This memo covers 9 crystals that contain arsenic. Their density and volume per atom were calculated with VASP 6.6.1 using PBE, and the results are tabulated below. Unlike the other columns, the mean atomic mass is fixed by the formula and not calculated.

```
crystal	structure	density (g/cm³)	mean atomic mass (u)	volume per atom (Å³)
Si6As	P6/mmm	2.9	34.8	19.7
Al4As3	Cm	3.3	47.5	24.2
Ga2BAs3	P-62m	3.3	62.5	31.3
Si3As2	Pm-3m	3.6	46.8	21.4
Al5InAs6	R3	4.0	58.3	24.4
Sc2SbAs	P6/mmm	4.2	71.6	28.4
AlB2As3	P6_3mc	4.5	45.6	16.9
Sc2GaSbAs2	P-4m2	4.7	71.9	25.2
Ge2As	P-3m1	4.9	73.4	24.9
```

On the whole, crystals with a higher mean atomic mass also have a larger volume per atom. Ge2As and Ga2BAs3 are an exception: the mean atomic mass of Ge2As is higher (73.4 u against 62.5 u), but its volume per atom of 24.9 Å³ is smaller than that of Ga2BAs3 (31.3 Å³). The volume per atom ranges from 16.9 Å³ for AlB2As3 to 31.3 Å³ for Ga2BAs3.